This table gives calculated values of the band gaps for 10 crystals of space group P6_3/mmc. The calculations were carried out with MS2 in GPAW. All structures had first been relaxed using PBE+D3(BJ), and these calculations start from the relaxed geometries. The mean atomic mass is derived from the composition given by the formula, not from any calculation.

```
crystal  mean atomic mass (u)  band gap (eV)
NbS2                       52            0.0
MoS2                       53            0.9
InS                        73            1.1
TaS2                       82            0.0
WS2                        83            1.0
MoSe2                      85            0.8
InSe                       97            0.7
GaTe                       99            0.2
WSe2                      114            1.0
InTe                      121            0.5
```

A clear trend appears in the series InS 1.1 eV, InSe 0.7 eV, InTe 0.5 eV. Here a single element moves down its group, and the band gap becomes smaller each time. In this table, the mean atomic mass and the band gap show no clear relation to each other.